In this round I calculated formation energy and Debye temperature for 8 crystals of space group P-43m using UPET with PET-OMat-S, and I list the values here. The mean atomic mass in the table is not a calculated result. It follows directly from the formula of each crystal.

| crystal | formation energy (eV/atom) | mean atomic mass (u) | elastic Debye temperature (K) |
|---|---|---|---|
| Mg4VN4 | -0.39 | 22.69 | 712.51 |
| Al3InN4 | -1.02 | 31.47 | 695.28 |
| Mg4OsN4 | 0.07 | 38.16 | 516.63 |
| Zr4Co4Sb3P | -0.77 | 83.07 | 411.65 |
| Ga4SbP3 | -0.29 | 61.70 | 351.24 |
| Zr4NiPd3Sn4 | -0.76 | 101.47 | 325.29 |
| Zr3HfPt4Ge4 | -1.00 | 126.92 | 284.37 |
| PdPtSi | -0.69 | 109.86 | 219.69 |

- I see a general tendency for a higher mean atomic mass to go with a lower Debye temperature.
- The trend fails for Zr4Co4Sb3P and Ga4SbP3. Zr4Co4Sb3P leads in mean atomic mass, 83.07 u to 61.70 u, and yet its Debye temperature of 411.65 K is higher than the 351.24 K of Ga4SbP3.
- Among the crystals that contain nitrogen, 3 in all, the Debye temperature averages 641.47 K, against 318.45 K for the others.
- The Debye temperature ranges from 219.69 K for PdPtSi to 712.51 K for Mg4VN4.